### Crystals of space group Cmmm, density of states near the Fermi level and Fermi velocity

The 8 crystals of space group Cmmm in the table are listed with their density of states near the Fermi level and Fermi velocity. These were obtained from calculations with WC in Elk 10.4.9. The structures used here are those relaxed with PBEsol. The mean atomic mass is not a calculated result. It follows from the formula.

```
crystal  DOS within 0.2 eV of the Fermi level (states/eV per atom)  mean Fermi velocity (×10⁵ m/s)  mean atomic mass (u)
TiTa                                                           1.7                           3.680                   114
TiW                                                            1.4                           4.153                   116
TaNb                                                           1.4                           5.433                   137
AgMo                                                           0.7                           5.624                   102
TaW                                                            0.7                           6.723                   182
TaMo                                                           0.7                           7.057                   138
NbMo                                                           0.6                           7.926                    94
Sn                                                             0.5                          13.592                   119
```

In the table, Sn has the highest Fermi velocity, at 13.592 ×10⁵ m/s, and TiTa has the lowest Fermi velocity, at 3.680 ×10⁵ m/s. In most cases, a crystal whose Fermi velocity is higher has a lower density of states near the Fermi level.